For 12 crystals of space group P-4m2 that contain selenium I give here the volume per atom, band gap and density. The values come from my own calculations with PBE, run in VASP. Mean atomic masses are taken from the formula of each crystal. They are not calculated results.

| crystal | volume per atom (Å³) | mean atomic mass (u) | band gap (eV) | density (g/cm³) |
|---|---|---|---|---|
| ZnBeSe2 | 20.4 | 58 | 2.3 | 4.735 |
| CdHg3Se4 | 30.6 | 129 | 0.0 | 6.983 |
| Be4Se3 | 16.6 | 39 | 0.5 | 3.901 |
| Be3TeSe2 | 19.1 | 52 | 2.0 | 4.524 |
| Mg5CdSe6 | 27.4 | 59 | 2.0 | 3.575 |
| Nb2SnSe | 29.0 | 96 | 0.0 | 5.482 |
| Be2Se | 15.0 | 32 | 0.0 | 3.572 |
| Zn2SeS | 21.9 | 60 | 1.5 | 4.592 |
| Mg3CdSe4 | 27.6 | 63 | 1.9 | 3.767 |
| Be2Se3 | 20.5 | 51 | 0.0 | 4.132 |
| Ge2Sb3Se | 25.1 | 98 | 0.0 | 6.497 |
| Be3Se4 | 19.0 | 49 | 0.0 | 4.286 |

I see a general tendency for the density to be higher in crystals whose mean atomic mass is higher. Compare Mg5CdSe6 and Be3Se4. Although the mean atomic mass of Mg5CdSe6 (59 u) is higher than that of Be3Se4 (49 u), the density of Mg5CdSe6 (3.575 g/cm³) is lower than that of Be3Se4 (4.286 g/cm³). Density is mean atomic mass over volume per atom. The volume per atom of Mg5CdSe6 is 27.4 Å³, that of Be3Se4 is 19.0 Å³, and this difference more than makes up for the heavier atoms of Mg5CdSe6. The highest density in the table belongs to CdHg3Se4 (6.983 g/cm³), the lowest to Be2Se (3.572 g/cm³).